**Crystals of space group R3m and their elastic constant C11, elastic constant C12, minimum optical phonon frequency and elastic constant C33**

The table below lists elastic constant C11, elastic constant C12, minimum optical phonon frequency and elastic constant C33 for 12 crystals of space group R3m, all calculated with PET-OMat-S in UPET.

| crystal | C11 (GPa) | C12 (GPa) | min. optical phonon at Γ (cm⁻¹) | C33 (GPa) |
|---|---|---|---|---|
| Si6GeC7 | 460 | 96.2 | 104 | 508.64 |
| Co7W3Mo3 | 419 | 162.0 | 81 | 444.39 |
| YScAl2N4 | 378 | 126.0 | 126 | 457.36 |
| Sc3AlInN5 | 374 | 124.3 | 95 | 397.79 |
| CoNiPdPtSi8 | 198 | 115.8 | 40 | 198.21 |
| Al2Co2Cu | 191 | 100.8 | 84 | 247.80 |
| MgZn3CdS5 | 96 | 45.3 | 38 | 115.02 |
| ScPb3B3 | 68 | 53.0 | 25 | 97.23 |
| MnCdSe2 | 67 | 38.0 | 37 | 68.97 |
| CdCuSe2 | 66 | 42.5 | 41 | 81.23 |
| ZnCd7Te4S4 | 60 | 31.3 | 15 | 76.96 |
| CdPb4Te4Se | 50 | 38.0 | 17 | 40.36 |

The minimum optical phonon frequency and the elastic constant C33 mostly rise together in this table. Compared with MgZn3CdS5, CdCuSe2 has a higher minimum optical phonon frequency, 41 cm⁻¹ against 38 cm⁻¹. Even so, its elastic constant C33 of 81.23 GPa is lower than that of MgZn3CdS5, 115.02 GPa. Among the 3 crystals that contain aluminium, the minimum optical phonon frequency averages 102 cm⁻¹. The remaining crystals average 44 cm⁻¹.